# Mean nearest-neighbour distances in crystals of space group P2_1/c, computed values

Using CP2K 2026.2 with optB88-vdW, mean nearest-neighbour distances were calculated for 10 crystals of space group P2_1/c. The table gives the results. Mean atomic mass follows from the chemical formula alone and is given for comparison.

\begin{tabular}{lrr}
\hline
crystal & mean atomic mass (u) & mean nearest-neighbour distance (Å) \\
\hline
AsCl5 & 42.03 & 2.240 \\
PdIrGe2 & 110.97 & 2.497 \\
HfO2 & 70.16 & 2.066 \\
TiO2 & 26.62 & 1.919 \\
RbAuCl4 & 70.71 & 2.491 \\
PtI2 & 149.63 & 2.671 \\
OsSbS & 114.68 & 2.456 \\
PdPtSe4 & 102.90 & 2.477 \\
LiScI2N2 & 55.62 & 2.132 \\
PdSe2 & 88.12 & 2.482 \\
\hline
\end{tabular}

Of all entries, PtI2 has the largest mean nearest-neighbour distance (2.671 Å) and TiO2 the smallest (1.919 Å). Broadly, where the mean atomic mass is higher, the mean nearest-neighbour distance is larger too. Not every pair fits. OsSbS has 114.68 u for the mean atomic mass and RbAuCl4 has 70.71 u, but the mean nearest-neighbour distance of OsSbS (2.456 Å) is smaller than that of RbAuCl4 (2.491 Å). A further exception: HfO2 has the higher mean atomic mass (70.16 u against 42.03 u for AsCl5), but its mean nearest-neighbour distance (2.066 Å) is smaller than the 2.240 Å of AsCl5. HfO2 and RbAuCl4 have nearly the same mean atomic mass (70.16 u and 70.71 u) but clearly different mean nearest-neighbour distances: 2.066 Å and 2.491 Å.